This table records the surface energy and minimum direct gap calculated for 9 films with (001) faces that contain bromine. GPAW 26.7.0 was used with PBEsol throughout.

```
crystal	crystal structure	film	surface energy (J/m²)	minimum direct gap (eV)
NbSeBr(001)	F-43m	10.3 Å	0.237	0.3
KBrO4(001)	I4_1/a	9.8 Å	0.110	3.2
CsSrBr3(001)	Pnma	8.1 Å	0.206	4.2
NaBr(001)	rock salt	8.9 Å	0.145	4.3
RbBr(001)	rock salt	6.8 Å	0.101	4.3
CsBr(001)	rock salt	7.2 Å	0.086	4.3
CaBr2(001)	Pnnm	10.8 Å	0.363	4.4
BaBr2(001)	Pnma	9.9 Å	0.220	4.6
LiBr(001)	rock salt	13.8 Å	0.150	4.9
```

The calculated surface energy was highest for CaBr2(001) (0.363 J/m²) and lowest for CsBr(001) (0.086 J/m²). In this set of crystals, the minimum direct gap gave no clear indication of the surface energy.